**Calculated formation energy and volume per atom of crystals of space group R-3m that contain oxygen**

In this exercise we examine 7 crystals of space group R-3m that contain oxygen. The table reports their formation energy and volume per atom, each calculated with r2SCAN as implemented in the unnamed plane-wave code.

| crystal | formation energy (eV/atom) | volume per atom (Å³) |
|---|---|---|
| Zr3HfO8 | -3.698 | 10.93 |
| HfNb3O8 | -2.826 | 10.36 |
| NdSiO | -2.279 | 18.84 |
| GdSiO | -2.294 | 17.81 |
| AmRbO2F2 | -2.880 | 17.39 |
| LaSiO | -2.294 | 20.23 |
| HfTi3O8 | -3.201 | 9.60 |

In most cases, the crystals whose volume per atom is larger are also those whose formation energy is higher. The tendency does not hold in every case. Compare Zr3HfO8 and HfNb3O8: the former has the larger volume per atom (10.93 Å³ against 10.36 Å³), but its formation energy is lower (-3.698 eV/atom against -2.826 eV/atom).